The minimum direct gap and effective hole mass shown here for 9 crystals of four elements were not measured but calculated, with vdW-DF-C09 as implemented in SIESTA 5.4.2. Structural relaxation had been carried out separately, with PBE, prior to these calculations.

| crystal | structure | minimum direct gap (eV) | hole mass (mₑ) |
|---|---|---|---|
| LaLu2YO6 | R32 | 3.4 | 0.9 |
| Y3Sc4InN8 | Pm | 0.4 | 0.4 |
| Al5GaInAs7 | Cm | 1.1 | 0.2 |
| KLiNb2O6 | R3 | 2.5 | 1.6 |
| Li4CuAgSb2 | R3m | 0.4 | 0.1 |
| LaYSc2O6 | R32 | 3.9 | 0.8 |
| Ba2TlReO6 | Fm-3m | 0.6 | 0.3 |
| La2LuAlO6 | Pm | 3.9 | 2.9 |
| Y2Al5BN8 | P3m1 | 2.3 | 0.9 |

A tendency was apparent for the minimum direct gap to be larger in crystals whose effective hole mass was larger. A comparison of KLiNb2O6 and LaYSc2O6 gave a contrary result: KLiNb2O6 had a larger effective hole mass (1.6 mₑ, against 0.8 mₑ for LaYSc2O6), but its minimum direct gap was smaller (2.5 eV, against 3.9 eV). Averaged over the 3 crystals that contain lanthanum, the minimum direct gap was 3.7 eV, compared with 1.2 eV for the remaining crystals.